Formation energy, band gap and maximum atomic spin moment of crystals that contain oxygen

The table lists formation energy, band gap and maximum atomic spin moment for 12 crystals that contain oxygen, calculated with TM in VASP.

| crystal | structure | formation energy (eV/atom) | band gap (eV) | max. spin moment of an atom (μB) |
|---|---|---|---|---|
| Ca2VO4 | I4/mmm | -2.902 | 0.00 | 0.85 |
| Sr2VO4 | I4/mmm | -2.902 | 0.00 | 0.91 |
| Sr2TiRuO6 | Fm-3m | -2.626 | 0.00 | 1.37 |
| Sr4WMoO8 | Cmmm | -2.583 | 0.00 | 1.51 |
| SrMnWO6 | P312 | -2.344 | 2.08 | 2.73 |
| MgV2ZnO6 | Amm2 | -2.288 | 1.50 | 0.99 |
| VZnO3 | Cmcm | -1.987 | 1.39 | 0.99 |
| SrMnSO6 | P312 | -1.857 | 1.33 | 2.67 |
| SrMnSeO6 | P312 | -1.759 | 1.14 | 2.66 |
| VPb2O4 | I4/mmm | -1.736 | 0.00 | 1.00 |
| SmAuO3 | cubic perovskite | -1.322 | 0.00 | 5.27 |
| SrNi2O6 | P-31m | -1.106 | 0.00 | 0.23 |

Across the table, maximum atomic spin moment and formation energy vary without a clear relation.